Computed lattice parameter a, product of resistivity and mean free path, Poisson's ratio and Drude plasma energy for selected crystals of the CsCl type

The table below listed the lattice parameter a, product of resistivity and mean free path, Poisson's ratio and Drude plasma energy of 10 crystals of the CsCl type, all calculated with r2SCAN in VASP.

```
crystal  a (Å)  resistivity × mean free path (×10⁻¹⁶ Ω m²)  Poisson's ratio  Drude plasma energy (eV)
LaMg     3.978                                        16.0             0.24                       3.6
ZrRu     3.261                                        17.8             0.30                       4.7
MgAg     3.300                                         9.2             0.30                       8.6
AlNi     2.863                                         7.3             0.30                       7.3
GaRu     3.001                                         5.9             0.30                       7.6
GaCo     2.843                                        15.5             0.32                       4.1
MgAu     3.267                                         8.8             0.34                       9.0
VRu      2.989                                         5.1             0.35                       6.1
TaNb     3.303                                         4.1             0.38                       9.0
CdAg     3.347                                         9.0             0.39                       9.3
```

The highest Poisson's ratio in the table belonged to CdAg, at 0.39, while LaMg had the lowest Poisson's ratio, at 0.24. When the crystals were compared by Poisson's ratio and by Drude plasma energy, a higher Poisson's ratio was mostly matched by a higher Drude plasma energy. For VRu compared with MgAg, the tendency was reversed. The Poisson's ratio was 0.35 against 0.30, while the Drude plasma energy was 6.1 eV against 8.6 eV, so VRu had the higher Poisson's ratio and still the lower Drude plasma energy. We also recorded an exception for GaCo against AlNi. With Poisson's ratio values of 0.32 and 0.30, GaCo was the one with the higher Poisson's ratio, but its Drude plasma energy (4.1 eV) was lower than that of AlNi (7.3 eV). The 3 crystals that contain magnesium had a mean Poisson's ratio of 0.29, against 0.33 for the rest.